**Crystals that contain phosphorus, elastic constant C13, Poisson's ratio and Young's modulus**

The table lists elastic constant C13, Poisson's ratio and Young's modulus for 6 crystals that contain phosphorus, calculated with PBE+D3(BJ) in the unnamed code. Mean atomic mass is fixed by the formula and is not a calculated quantity.

| crystal | C13 (GPa) | mean atomic mass (u) | Poisson's ratio | Young's modulus (GPa) |
|---|---|---|---|---|
| AlBPN (P-6m2) | -0.17 | 20.7 | 0.25 | 125.1 |
| Al4B4AsP3N4 (P-6m2) | 0.44 | 23.4 | 0.25 | 123.0 |
| PF5 (I4/m) | 4.22 | 21.0 | 0.26 | 22.8 |
| ZrHf3P4I4 (P3m1) | 7.66 | 104.8 | 0.20 | 58.5 |
| Zr3HfP4I4 (P3m1) | 7.84 | 90.3 | 0.20 | 57.9 |
| Cd2PCl (R3m) | 15.97 | 72.8 | 0.39 | 21.9 |

The elastic constant C13 of Cd2PCl, 15.97 GPa, is the highest in the table. That of AlBPN, -0.17 GPa, is the lowest. Crystals with a higher Young's modulus mostly have a lower elastic constant C13. Compare ZrHf3P4I4 and PF5: Young's modulus 58.5 GPa against 22.8 GPa, elastic constant C13 7.66 GPa against 4.22 GPa. Here the higher Young's modulus comes with an elastic constant C13 that is higher.